The table below lists the shear modulus and elastic constant C11 of 10 crystals of space group P3m1 that contain sulfur, which I calculated with MACE-MPA-0+D3(BJ) in MACE 0.3.16.

| crystal | shear modulus (GPa) | C11 (GPa) |
|---|---|---|
| AlIn7Te2Se3S3 | 13.75 | 61.0 |
| In2SeS | 16.18 | 71.6 |
| Ga3In5S8 | 17.80 | 74.6 |
| Al2SeS | 12.65 | 97.5 |
| Ga8Se5S3 | 21.92 | 100.8 |
| Ga2SeS | 21.89 | 103.7 |
| GeSeS | 18.82 | 127.4 |
| TiSnS4 | 25.81 | 139.7 |
| ZrPtS4 | 22.53 | 152.4 |
| Mo4SeS7 | 42.11 | 288.3 |

I get the highest shear modulus for Mo4SeS7, at 42.11 GPa, and the lowest shear modulus for Al2SeS, at 12.65 GPa. Sorting by elastic constant C11 roughly sorts by shear modulus too, since higher elastic constants C11 tend to come with higher shear moduli. I note Al2SeS against In2SeS as an exception: the elastic constant C11 is 97.5 GPa vs. 71.6 GPa, so the elastic constant C11 of Al2SeS is higher, while its shear modulus, 12.65 GPa, is lower than the 16.18 GPa I get for In2SeS. Going down the group in the series Al2SeS 12.65 GPa, Ga2SeS 21.89 GPa, In2SeS 16.18 GPa, the shear modulus neither rises nor falls all the way. Taking only the 3 crystals that contain indium, I get a mean shear modulus of 15.91 GPa, against 23.68 GPa for all other entries.